Crystals of space group Cm: formation energy and mean nearest-neighbour distance

This brief covers 8 crystals of space group Cm. The formation energy and mean nearest-neighbour distance in the table come from my PBE+D3(BJ) calculations in VASP. Mean atomic masses come from the chemical formulas and are not part of the computed results.

| crystal | formation energy (eV/atom) | mean atomic mass (u) | mean nearest-neighbour distance (Å) |
|---|---|---|---|
| As3P | 0.065 | 63.9 | 2.401 |
| P4Se5S | -0.018 | 55.1 | 2.353 |
| TaNbV2Se10 | -0.319 | 83.2 | 2.314 |
| CdSnS2 | -0.534 | 73.8 | 2.566 |
| WMo2Se6 | -0.637 | 94.4 | 2.529 |
| TiNbSnS6 | -0.979 | 50.2 | 2.451 |
| Ta3MoS8 | -1.125 | 74.6 | 2.437 |
| WMoO4 | -1.908 | 57.3 | 2.035 |

I find no clear link between the mean atomic mass and the mean nearest-neighbour distance for these crystals. CdSnS2 has the largest mean nearest-neighbour distance here (2.566 Å), while WMoO4 has the smallest (2.035 Å).